### Computed outward shift of the neighbours, defect formation energy and maximum shift of a host atom for silicon vacancies

For 9 silicon vacancies, the table gives the outward shift of the neighbours, defect formation energy and maximum shift of a host atom, all calculated in VASP at the PBEsol level.

| crystal | crystal structure | defect | mean outward shift of neighbours (Å) | defect formation energy (eV) | max. shift of a host atom (Å) |
|---|---|---|---|---|---|
| Si3Ge2 | Imm2 | Si vacancy (next to 1 Ge and 3 Si), cell of 29 atoms | -0.538 | 2.6 | 2.135 |
| Si5Ge | I-4m2 | Si vacancy (site 3 of 3), cell of 29 atoms | -0.313 | 3.2 | 0.429 |
| Si3Ge | C2 | Si vacancy (next to 4 Si), cell of 23 atoms | -0.266 | 2.8 | 0.618 |
| Si7Ge | P-43m | Si vacancy (next to 1 Ge and 3 Si), cell of 31 atoms | -0.172 | 3.5 | 0.361 |
| SiO2 | I-42d | Si vacancy, cell of 23 atoms | -0.058 | 8.0 | 0.295 |
| Co3NiSi8 | Pm-3m | Si vacancy, cell of 23 atoms | 0.001 | 2.7 | 0.025 |
| NiSi2 | fluorite | Si vacancy, cell of 23 atoms | 0.050 | 1.0 | 0.066 |
| NbSi2C3 | P3m1 | Si vacancy (site 2 of 2), cell of 23 atoms | 0.182 | 5.3 | 0.209 |
| Si6GeSn | Pm | Si vacancy (site 2 of 6), cell of 31 atoms | 0.247 | 1.9 | 0.907 |

Sorting by maximum shift of a host atom doesn't bring the defect formation energy into any clear order here. The highest defect formation energy in the table belongs to the Si vacancy in SiO2, at 8.0 eV, and the lowest defect formation energy belongs to the Si vacancy in NiSi2, at 1.0 eV. All defects here are neutral. Their energies refer to atoms exchanged with the pure elements.